Listed are 9 point defects in crystals that contain tellurium with their outward shift of the neighbours, maximum shift of a host atom and gap between filled and empty levels, as calculated by rev-vdW-DF2 in VASP 6.6.1.

| crystal | crystal structure | defect | mean outward shift of neighbours (Å) | max. shift of a host atom (Å) | gap between filled and empty levels (eV) |
|---|---|---|---|---|---|
| WMo3Te8 | P-6m2 | W-on-Mo antisite (site 2 of 2), cell of 36 atoms | 0.0 | 0.0 | 0.72 |
| W2Mo2Te3Se5 | P3m1 | Mo-on-W antisite (next to 6 Se), cell of 36 atoms | 0.0 | 0.0 | 0.08 |
| Mo2Te2SeS | P3m1 | S-on-Se antisite (site 1 of 2), cell of 36 atoms | 0.0 | 0.0 | 0.06 |
| Ge2SbAsTe5 | P3m1 | Sb-on-As antisite, cell of 36 atoms | 0.1 | 0.1 | 0.14 |
| GeBi4Te7 | P-3m1 | Ge-on-Bi antisite (site 2 of 2), cell of 36 atoms | -0.1 | 0.2 | 0.00 |
| GeSb2Te2Se2 | R3m | Sb-on-Se antisite (next to 3 Ge), cell of 28 atoms | 0.0 | 0.2 | 0.00 |
| GeSb2Te4 | R3m | Ge-on-Sb antisite (site 1 of 2), cell of 28 atoms | -0.1 | 0.2 | 0.00 |
| Sc2Ge2Te5 | P-3m1 | Ge-on-Te antisite (next to 6 Ge), cell of 36 atoms | -0.3 | 0.3 | 0.00 |
| Mo2TeS3 | Pmn2_1 | Mo vacancy (next to 3 S and 3 Te), cell of 23 atoms | -0.1 | 0.4 | 0.04 |

Among the 4 crystals that contain molybdenum, the gap between filled and empty levels averages 0.23 eV, against 0.03 eV among the others. The gap between filled and empty levels and the outward shift of the neighbours tend to rise together, with a larger gap between filled and empty levels usually accompanied by a larger outward shift of the neighbours. The tendency does not hold for the Mo vacancy in Mo2TeS3 compared with the Sb-on-Se antisite in GeSb2Te2Se2. With gap between filled and empty levels values of 0.04 eV and 0.00 eV, their outward shifts of the neighbours are -0.1 Å and 0.0 Å, so the outward shift of the neighbours of the Mo vacancy in Mo2TeS3 is smaller.